Using r2SCAN as implemented in VASP, we obtain the mean nearest-neighbour distance and density of 10 crystals that contain zirconium, shown in the table. Unlike the other columns, the mean atomic mass comes directly from the formula rather than from the calculations.

| crystal | structure | mean atomic mass (u) | mean nearest-neighbour distance (Å) | density (g/cm³) |
|---|---|---|---|---|
| ZrPbSe3 | P6_3/mmc | 107.07 | 2.8418 | 6.461 |
| ZrTa3C4 | Pm-3m | 85.26 | 2.2600 | 12.265 |
| ZrTa2Si6 | C222 | 69.07 | 2.5884 | 7.612 |
| Zr5Hf3N8 | P-6m2 | 68.98 | 2.2742 | 9.660 |
| ZrNbPd2Si4 | Pm | 63.66 | 2.5054 | 6.626 |
| ZrHfMo4N6 | P312 | 61.46 | 2.2010 | 9.594 |
| ZrHf2MoO8 | P-42m | 56.01 | 2.0517 | 8.618 |
| Zr2HfSiC4 | P3m1 | 54.63 | 2.0739 | 6.119 |
| Ba2ZrTiO6 | Pmm2 | 50.97 | 2.1458 | 6.048 |
| ZrSi2SnO8 | Pmmm | 32.84 | 1.8812 | 5.279 |

With 2.8418 Å, ZrPbSe3 tops the table in mean nearest-neighbour distance, and ZrSi2SnO8 comes last with 1.8812 Å. The mean nearest-neighbour distance and the mean atomic mass follow a common tendency, with a larger mean nearest-neighbour distance generally going with a higher mean atomic mass. Compared with ZrTa3C4, ZrNbPd2Si4 has a larger mean nearest-neighbour distance (2.5054 Å against 2.2600 Å) but a lower mean atomic mass (63.66 u against 85.26 u), contrary to the trend.